## Calculated Poisson's ratio, bulk modulus, mean nearest-neighbour distance and Debye temperature of crystals of three elements

For 6 crystals of three elements, the Poisson's ratio, bulk modulus, mean nearest-neighbour distance and Debye temperature were calculated in VASP at the PBE level and are listed below.

```
crystal     structure  Poisson's ratio  bulk modulus (GPa)  mean nearest-neighbour distance (Å)  elastic Debye temperature (K)
K2ReI6          Fm-3m            0.319                9.26                                3.038                           88.4
SiTeS      I2_12_12_1            0.204               18.36                                2.294                          208.8
CsRbF2           R-3m            0.286               22.79                                2.937                          186.7
Na3Li2Cl5        C2/m            0.256               25.96                                2.679                          324.4
CdSnO3            R-3            0.355              128.46                                2.119                          345.5
Hf2TiC3        I4/mmm            0.203              238.38                                2.228                          597.4
```

As a general tendency, a higher Debye temperature goes with a smaller mean nearest-neighbour distance in this table. Against the tendency, Na3Li2Cl5 shows a higher Debye temperature than SiTeS (324.4 K vs. 208.8 K), while its mean nearest-neighbour distance is larger (2.679 Å vs. 2.294 Å).